We use SIESTA 5.4.2 with WC to calculate the degree of spin polarisation near the Fermi level, density of states near the Fermi level and net spin moment per atom of 12 crystals that contain cobalt. The table shows the results. The calculations use crystal structures that we relax beforehand with PBEsol. The formula of each crystal fixes its mean atomic mass, so this column is not a result of the calculations.

```
crystal      structure  degree of spin polarisation (%)  DOS within 0.2 eV of the Fermi level (states/eV per atom)  mean atomic mass (u)  net moment per atom (μB)
FeCo2Ni2Pt3       P4mm                               59                                                      1.218                 109.5                     1.075
Hf3Co3Si2Ge        P-6                                0                                                      0.671                  93.5                     0.017
CoRu              P3m1                               11                                                      1.008                  80.0                     0.587
LaCo5           P6/mmm                               79                                                      1.553                  72.3                     1.135
Fe2CoPtB2           Cm                               48                                                      0.796                  64.6                     0.955
GaCo3         P6_3/mmc                               77                                                      1.287                  61.6                     0.962
CoNi2Cu           Pmm2                               70                                                      1.117                  60.0                     0.703
CoNi         CsCl type                               80                                                      1.792                  58.8                     1.159
CoNi2        CdI2 type                               73                                                      1.161                  58.8                     1.001
CoNi4             C2/m                               75                                                      1.281                  58.7                     0.844
Al3Co3Ni2         P4mm                               52                                                      0.961                  46.9                     0.429
Sr2CrCoO6       P4/mmm                               31                                                      0.655                  38.2                     0.317
```

The density of states near the Fermi level and the net spin moment per atom mostly rise together: a higher density of states near the Fermi level usually comes with a larger net spin moment per atom. The trend breaks for CoRu and Fe2CoPtB2. Although the density of states near the Fermi level of CoRu is higher (1.008 states/eV per atom, compared with 0.796 states/eV per atom for Fe2CoPtB2), the net spin moment per atom of CoRu is smaller (0.587 μB, compared with 0.955 μB). At 1.159 μB, the net spin moment per atom of CoNi is the largest net spin moment per atom in the table. The smallest net spin moment per atom belongs to Hf3Co3Si2Ge, with 0.017 μB.